**Crystals of space group Immm: volume per atom and formation energy**

Using AM05 in SIESTA, we calculated the volume per atom and formation energy of 14 crystals of space group Immm, and the results are listed below. The column for mean atomic mass is taken from the formula of each crystal, not from the calculations.

| crystal | mean atomic mass (u) | volume per atom (Å³) | formation energy (eV/atom) |
|---|---|---|---|
| Ni2W3 | 134 | 13.6 | 0.138 |
| Al2CuAg2 | 67 | 15.2 | -0.029 |
| Rb2NiTe2 | 97 | 33.5 | -0.614 |
| MgSn2S3 | 60 | 22.5 | -0.739 |
| MgCd2S3 | 58 | 19.2 | -0.832 |
| Tl2BiAsCl8 | 81 | 33.4 | -0.912 |
| K2SnO2 | 46 | 20.7 | -1.125 |
| K2ZnO2 | 35 | 17.5 | -1.207 |
| Ti2WN3 | 54 | 9.5 | -1.486 |
| ZrTi2V2N5 | 36 | 9.6 | -1.702 |
| VSn3O8 | 45 | 11.9 | -1.802 |
| Ti2TaN3 | 53 | 9.7 | -1.833 |
| V3SnO8 | 33 | 10.4 | -2.231 |
| Y2TaNbO8 | 48 | 13.2 | -3.199 |

For formation energy, the extremes are Ni2W3 (0.138 eV/atom), with the highest value, and Y2TaNbO8 (-3.199 eV/atom), with the lowest value. Crystals with a higher formation energy tend to have a higher mean atomic mass as well, though there are exceptions. Exceptions exist. For K2ZnO2, the formation energy is -1.207 eV/atom and the mean atomic mass 35 u, for Ti2TaN3 they are -1.833 eV/atom and 53 u, so the formation energy of K2ZnO2 is higher while its mean atomic mass is lower. The 5 crystals that contain oxygen have a mean formation energy of -1.913 eV/atom. The rest average -0.890 eV/atom.